Record of net spin moment per atom and volume per atom for crystals of space group Pmma

For 8 crystals of space group Pmma, the net spin moment per atom and volume per atom were calculated with PBEsol using Quantum ESPRESSO. The results are tabulated below.

```
crystal,net moment per atom (μB),volume per atom (Å³)
Fe2CoNi,1.84,10.82
FeCoNi2,1.38,10.57
FeNi2Pt,1.20,11.96
FeNi2Au,1.10,12.45
NbVO4,0.33,17.58
BaSrRu2O6,0.32,12.23
TiNbCo4,0.23,11.98
Ti2CoPd,0.01,13.94
```

Crystals with a larger net spin moment per atom mostly had a smaller volume per atom. FeNi2Au and TiNbCo4 were one exception. Although FeNi2Au had the larger net spin moment per atom (1.10 μB, against 0.23 μB for TiNbCo4), its volume per atom of 12.45 Å³ was larger than the 11.98 Å³ of TiNbCo4. The mean volume per atom was 11.45 Å³ among the 4 crystals that contain iron and 13.93 Å³ among the rest. The largest volume per atom in the table was found for NbVO4, at 17.58 Å³. The smallest volume per atom was that of FeCoNi2, at 10.57 Å³.